## Crystals of the Cu3Au type: transverse speed of sound and Fermi velocity

Listed below are the transverse speed of sound and Fermi velocity of 8 crystals of the Cu3Au type. All values were calculated with vdW-DF-cx using SIESTA.

```
crystal	transverse speed of sound (km/s)	mean Fermi velocity (×10⁵ m/s)
ScIn3	1.9	6.51
ScAl3	4.8	7.43
YIn3	2.0	7.43
HfIr3	2.8	5.08
TaIr3	3.3	6.17
ScGa3	2.6	7.03
YAl3	4.2	7.64
NbIr3	3.4	6.13
```

Sorting by the Fermi velocity does not bring the transverse speed of sound into any recognisable order. The series ScAl3 4.8 km/s, ScGa3 2.6 km/s, ScIn3 1.9 km/s follows one element down its group, and the transverse speed of sound is lower at each step.